**Formation energy, band gap on the k-point mesh and net spin moment per atom across crystals of space group R32**

Calculated formation energy, band gap on the k-point mesh and net spin moment per atom for 8 crystals of space group R32. Method: PBE+U. Code: VASP. A gap below 0.1 eV counts as zero.

\begin{tabular}{lrrr}
\hline
crystal & formation energy (eV/atom) & gap on the k-point mesh (eV) & net moment per atom (μB) \\
\hline
LaCr3B4O12 & -2.85 & 2.9 & 0.450 \\
LuCr3B4O12 & -2.84 & 3.1 & 0.450 \\
Ca6Mn3FeO12 & -2.71 & 1.6 & 0.227 \\
Ca7MnIr2O12 & -2.63 & 0.0 & 0.269 \\
Sr7MnIr2O12 & -2.56 & 0.0 & 0.137 \\
CaCo2C2O7 & -1.93 & 1.9 & 0.000 \\
Gd2Al15Ga3Pd6 & -0.60 & 0.0 & 0.000 \\
CaGd3Si8 & -0.34 & 0.0 & 1.910 \\
\hline
\end{tabular}

Most crystals here follow one pattern. The higher the formation energy, the smaller the band gap on the k-point mesh. A few break it. CaCo2C2O7 and Ca7MnIr2O12 go against this. Formation energy: −1.93 eV/atom for CaCo2C2O7, −2.63 eV/atom for Ca7MnIr2O12. Band gap on the k-point mesh: 1.9 eV for CaCo2C2O7, 0.0 eV for Ca7MnIr2O12. So CaCo2C2O7 has the higher formation energy but the larger band gap on the k-point mesh.